The table below lists the elastic constant C13, elastic constant C11 and Young's modulus of 12 crystals that contain cobalt. All values were calculated with MACE-MPA-0 using MACE.

\begin{tabular}{lrrrr}
\hline
crystal & structure & C13 (GPa) & C11 (GPa) & Young's modulus (GPa) \\
\hline
TiNb3Co8 & P-4m2 & 178 & 312.3 & 184 \\
TiNbCo9W & P4mm & 163 & 339.1 & 301 \\
V2MnCoAs2 & R3m & 140 & 245.9 & 137 \\
Al2CoNi2 & I4/mmm & 136 & 218.3 & 197 \\
TaCo3Ru2 & P3m1 & 133 & 337.4 & 192 \\
V2MnCoSb2 & R3m & 131 & 205.2 & 109 \\
ZnCo2Sn & P4/mmm & 121 & 196.1 & 161 \\
Co3MoGe4 & R3 & 104 & 242.8 & 199 \\
Mg2Co3Cu3C2 & P-4m2 & 100 & 284.0 & 160 \\
Mg2Co3Ni3C2 & P-4m2 & 95 & 290.6 & 187 \\
La2CoNiTe6 & R-3 & 46 & 100.9 & 50 \\
Co2Te3 & R-3 & 43 & 137.5 & 94 \\
\hline
\end{tabular}

The highest Young's modulus in the table is found for TiNbCo9W (301 GPa), and the lowest Young's modulus for La2CoNiTe6 (50 GPa). As a rule, though not without exceptions, the crystals with the higher elastic constants C11 are also those with the higher Young's moduli.

The tendency does not hold for TiNb3Co8 and Co3MoGe4. Here TiNb3Co8 has the higher elastic constant C11 (312.3 GPa, against 242.8 GPa for Co3MoGe4), but its Young's modulus, 184 GPa, is lower than the 199 GPa found for Co3MoGe4. A further exception is provided by Mg2Co3Cu3C2 and Al2CoNi2. The higher elastic constant C11 is found for Mg2Co3Cu3C2 (284.0 GPa against 218.3 GPa), yet its Young's modulus of 160 GPa is lower than the 197 GPa obtained for Al2CoNi2. The comparison of TiNbCo9W with TaCo3Ru2 is instructive. With an elastic constant C11 of 339.1 GPa and 337.4 GPa, respectively, the two are almost alike in this respect, but their Young's moduli of 301 GPa and 192 GPa are clearly distinct.